Computed elastic constant C44, elastic constant C33 and formation energy of selected crystals that contain arsenic

This table collects calculated elastic constant C44, elastic constant C33 and formation energy for 7 crystals that contain arsenic. The calculations were carried out in CP2K 2026.2 with LDA.

| crystal | C44 (GPa) | C33 (GPa) | formation energy (eV/atom) |
|---|---|---|---|
| B3SbAsP (P3m1) | 110.65 | 337.96 | 0.065 |
| AsP3 (R-3m) | 75.32 | 65.92 | 0.002 |
| B2AsN (P3m1) | 132.19 | 604.83 | -0.060 |
| Al2InAs2N (I-4m2) | 41.98 | 94.66 | -0.448 |
| Al2GaAs2P (P3m1) | 40.57 | 157.09 | -0.480 |
| ScAlAs2 (P3m1) | 8.38 | 95.37 | -0.622 |
| BAsO4 (I-4) | 53.82 | 115.66 | -1.851 |

Crystals whose formation energy is higher mostly turn out to have a higher elastic constant C44 as well. Al2GaAs2P and BAsO4 are a case where the tendency fails, since Al2GaAs2P has the higher formation energy (-0.480 eV/atom compared with -1.851 eV/atom) but an elastic constant C44 that is lower (40.57 GPa compared with 53.82 GPa).

The formation energy ranges from -1.851 eV/atom for BAsO4 up to 0.065 eV/atom for B3SbAsP. Taking the 3 crystals that contain phosphorus on their own gives a mean formation energy of -0.138 eV/atom, while the rest of the table averages -0.745 eV/atom.